**Computed density of states near the Fermi level, band gap and mean nearest-neighbour distance across films that contain arsenic**

Here we look at 8 films that contain arsenic. Their density of states near the Fermi level, band gap and mean nearest-neighbour distance were calculated in GPAW with PBEsol, and the table below shows the results.

<table>
<tr><th>crystal</th><th>crystal structure</th><th>film</th><th>DOS within 0.2 eV of the Fermi level (states/eV per atom)</th><th>band gap (eV)</th><th>mean nearest-neighbour distance (Å)</th></tr>
<tr><td>CdSnAs2(11-20)</td><td>R-3m</td><td>8.0 Å</td><td>0.45</td><td>0.000</td><td>2.7068</td></tr>
<tr><td>SrRu2As2(100)</td><td>I4/mmm</td><td>6.3 Å</td><td>0.64</td><td>0.000</td><td>2.5602</td></tr>
<tr><td>AlAs(11-20)</td><td>–</td><td>9 Å, As at the surface</td><td>0.25</td><td>0.000</td><td>2.5389</td></tr>
<tr><td>AlWAs(110)</td><td>I4mm</td><td>9.3 Å</td><td>0.62</td><td>0.000</td><td>2.5913</td></tr>
<tr><td>LiSn2As2(11-20)</td><td>R-3m</td><td>6.0 Å</td><td>0.25</td><td>0.000</td><td>2.6511</td></tr>
<tr><td>MnAs(100)</td><td>Pnma</td><td>8.1 Å</td><td>0.64</td><td>0.000</td><td>2.4099</td></tr>
<tr><td>WMoSi2As2(100)</td><td>–</td><td>8 Å, As at the surface</td><td>0.72</td><td>0.000</td><td>2.6133</td></tr>
<tr><td>MoAsP(010)</td><td>Cmc2_1</td><td>17.2 Å</td><td>0.30</td><td>0.000</td><td>2.3653</td></tr>
</table>

For this set of crystals, the density of states near the Fermi level neither rises nor falls in any recognisable way with the mean nearest-neighbour distance. Of all the crystals here, CdSnAs2(11-20) has the largest mean nearest-neighbour distance (2.7068 Å), while MoAsP(010) has the smallest (2.3653 Å).